Shear modulus, bulk modulus and elastic constant C33 of crystals of 5 elements

Using SevenNet 0.13.0 with SevenNet-l3i5, shear modulus, bulk modulus and elastic constant C33 were calculated for 9 crystals of 5 elements. The table gives the results.

```
crystal         structure  shear modulus (GPa)  bulk modulus (GPa)  C33 (GPa)
Zr4TaV3C4N4          P3m1                87.18              245.32      566.2
TaNb3Ge4Sn2Sb2       I4mm                60.29              132.26      248.1
Ca6Ti2ZnCoO12         R32                45.87              109.99      242.8
MgZnGeSnO6             R3                57.55              134.27      197.5
YScAlBiO6              R3                58.68              142.66      172.9
ScTiRuBiO6             R3                30.90              141.61      155.2
TaNb3In2Ge4Sb2       I4mm                39.48              124.68      148.9
Sc2TaNbFe2Ru2        P4mm                41.36              142.11      141.6
Mn2AlInCd2Cu2        P4mm                25.89               81.04      101.7
```

A higher shear modulus tends to come with a higher elastic constant C33 in this set. Not every pair fits. YScAlBiO6 has 58.68 GPa for the shear modulus and Ca6Ti2ZnCoO12 has 45.87 GPa, but the elastic constant C33 of YScAlBiO6 (172.9 GPa) is lower than that of Ca6Ti2ZnCoO12 (242.8 GPa).